**A table of minimum direct gaps for crystals of two elements**

For 8 crystals of two elements, we calculate the minimum direct gaps with r2SCAN, running the calculations in GPAW 26.7.0, and collect the results in the table below. The atomic positions and cell shapes are relaxed beforehand with HSE06+D3. The mean atomic mass is simple arithmetic on the formula, not an output of the calculations.

| crystal | structure | minimum direct gap (eV) | mean atomic mass (u) |
|---|---|---|---|
| InSe | P-6m2 | 0.86 | 97 |
| Te2C | Pbcn | 1.22 | 89 |
| InS | P6_3/mmc | 1.30 | 73 |
| GaSe | R3m | 1.50 | 74 |
| ZrS3 | P2_1/m | 1.53 | 47 |
| GaSe | P6_3/mmc | 1.55 | 74 |
| GaS | P6_3/mmc | 2.29 | 51 |
| SiS2 | CdI2 type | 2.37 | 31 |

Sort the crystals by mean atomic mass, and their minimum direct gaps mostly run the other way. Compare GaSe (P6_3/mmc) with InS. The mean atomic mass is higher for GaSe (P6_3/mmc), 74 u against 73 u, and still the minimum direct gap of GaSe (P6_3/mmc) is larger: 1.55 eV against 1.30 eV.